# The estimated Vickers hardness, elastic constant C33 and elastic constant C11 of crystals of space group P3m1

The values in the table come from GFN1-xTB calculations in tblite and give the estimated Vickers hardness, elastic constant C33 and elastic constant C11 of 19 crystals of space group P3m1.

```
crystal,estimated Vickers hardness (GPa),C33 (GPa),C11 (GPa)
B2PN,26.3,621.38,435
SiC2,23.5,621.17,426
Al3BAs2P2,5.6,179.21,134
Ga5In3P8,5.1,152.31,117
AlGaIn2P4,4.5,143.39,110
AlGaIn4P6,4.3,138.36,108
Si2Sn,4.6,135.06,108
Ga2AsP,5.1,133.00,112
AlGa2P3,5.7,131.88,126
Ge5Sn2C,2.2,131.12,91
Al2GaIn3P6,4.5,130.93,111
GaAl3As4,4.3,129.74,106
SiGe7,5.2,127.21,121
Al2Ga4As3P3,4.8,126.42,107
Ga3InAs4,3.8,124.91,95
GaAlAs2,4.5,124.19,105
SiGe3Sn2,2.7,122.01,84
AlIn5As2P4,3.3,119.32,95
Si7Ge2Sn7,2.6,116.93,72
```

Crystals with a higher elastic constant C11 tend to have a higher estimated Vickers hardness as well, though the relation is not strict. An exception is AlGaIn2P4: its elastic constant C11 of 110 GPa is higher than that of Al2Ga4As3P3 (107 GPa), while its estimated Vickers hardness of 4.5 GPa is lower than that of Al2Ga4As3P3 (4.8 GPa). The estimated Vickers hardness is highest for B2PN, at 26.3 GPa, and lowest for Ge5Sn2C, at 2.2 GPa.